This table lists the volume per atom and density of 9 crystals of space group I4/mmm. The values were calculated with PBE in VASP 6.6.1. Unlike the other values, the mean atomic mass is not a result of the calculations. It is taken from the formula.

```
crystal,mean atomic mass (u),volume per atom (Å³),density (g/cm³)
CsAs2,94,29.12,5.38
CdS5,45,28.02,2.69
AlSe3,66,25.93,4.22
Y2HfF,94,24.62,6.33
Y2Mo2C,76,24.14,5.25
Mo3Pb,124,17.51,11.74
InRu2,106,16.01,10.96
TaSi2,79,14.77,8.89
Os2Si,136,13.46,16.80
```

The columns for volume per atom and density show a trend. The density mostly decreases as the volume per atom increases. One exception can be seen when CsAs2 is compared with AlSe3. CsAs2 has the larger volume per atom, 29.12 Å³ against 25.93 Å³. But its density is higher, 5.38 g/cm³ against 4.22 g/cm³. CsAs2 is denser than AlSe3. This happens although CsAs2 has the larger volume per atom. Its mean atomic mass of 94 u is higher than the 66 u of AlSe3. That mass difference is the whole explanation. Another case is Mo3Pb compared with TaSi2. Here Mo3Pb has 17.51 Å³ for the volume per atom and TaSi2 has 14.77 Å³. For the density, the value of Mo3Pb is 11.74 g/cm³ and that of TaSi2 is 8.89 g/cm³. This means that Mo3Pb has the larger volume per atom but a higher density. Density is the mean atomic mass over the volume per atom. For Mo3Pb, the volume per atom is larger than for TaSi2. However, the mean atomic mass of Mo3Pb is 124 u, while that of TaSi2 is only 79 u. This higher mass makes Mo3Pb the denser of the two. The largest volume per atom in the table belongs to CsAs2 (29.12 Å³). The smallest volume per atom belongs to Os2Si (13.46 Å³). Densities from PBE are usually slightly too low. This is because its volumes are slightly larger than measured.